### Results for crystals of two elements: formation energy and Young's modulus

Below are 15 crystals of two elements with their formation energy and Young's modulus. All values were calculated with vdW-DF-cx using SIESTA.

| crystal | structure | formation energy (eV/atom) | Young's modulus (GPa) |
|---|---|---|---|
| SiC | P6_3mc | -0.2457 | 438.30 |
| ReMo2 | Fmmm | 0.0723 | 352.69 |
| CoMo2 | Fmmm | 0.0378 | 218.79 |
| WS2 | Pa-3 | -0.3879 | 160.95 |
| TiO2 | I4_1/amd | -3.3217 | 156.12 |
| Zn6Mo | Fm-3m | 0.0257 | 134.07 |
| WS2 | P6_3/mmc | -1.0312 | 115.29 |
| WS2 | R3m | -1.0311 | 111.45 |
| PtSe2 | CdI2 type | -0.3232 | 82.81 |
| YIn3 | Cu3Au type | -0.4839 | 78.40 |
| HfS2 | CdI2 type | -1.7947 | 69.25 |
| Mg2Pb | antifluorite | -0.0618 | 64.01 |
| InSe | NiAs type | -0.4684 | 64.00 |
| LaSc3 | Fm-3m | 0.0924 | 51.17 |
| NiCl2 | R-3m | -0.8438 | 43.07 |

The highest Young's modulus in the table belongs to SiC, at 438.30 GPa, and the lowest Young's modulus belongs to NiCl2, at 43.07 GPa. The formation energy doesn't follow the Young's modulus in any obvious pattern across this table. The mean Young's modulus is 235.18 GPa across the 3 crystals that contain molybdenum, compared with 119.57 GPa across the others.